For 14 crystals that contain oxygen, the band gaps were calculated with LDA using Quantum ESPRESSO, and the results are collected in the table below. Structural relaxation was done beforehand, with r2SCAN. The mean atomic mass is not a result of the calculations. It follows directly from the chemical formula.

\begin{tabular}{lrrr}
\hline
crystal & structure & mean atomic mass (u) & band gap (eV) \\
\hline
SrNi2O3 & Cmmm & 42 & 0.0 \\
VCrO3 & R3c & 30 & 0.0 \\
IrO2 & rutile & 75 & 0.0 \\
TaVIr2O8 & Cmm2 & 62 & 0.3 \\
Ba2ScNbO6 & P4/mmm & 51 & 0.5 \\
CaCo2O4 & spinel & 32 & 0.9 \\
LaHfNO2 & Pmma & 73 & 1.3 \\
Ba2SrTi3O9 & P4/mmm & 43 & 1.7 \\
AlInO3 & R3m & 38 & 2.2 \\
LaTiAlPbO6 & P4\_2/mmc & 52 & 2.2 \\
Zr2Hf3O10 & I4/mmm & 59 & 3.4 \\
LaAlO3 & cubic perovskite & 43 & 3.4 \\
La2YAlO6 & R-3 & 49 & 4.3 \\
SiO2 & P4\_12\_12 & 20 & 5.5 \\
\hline
\end{tabular}

Of the crystals in the table, 4 contain aluminium. Their mean band gap is 3.0 eV, whereas that of the rest is 1.4 eV. No clear trend links the band gap to the mean atomic mass in these results.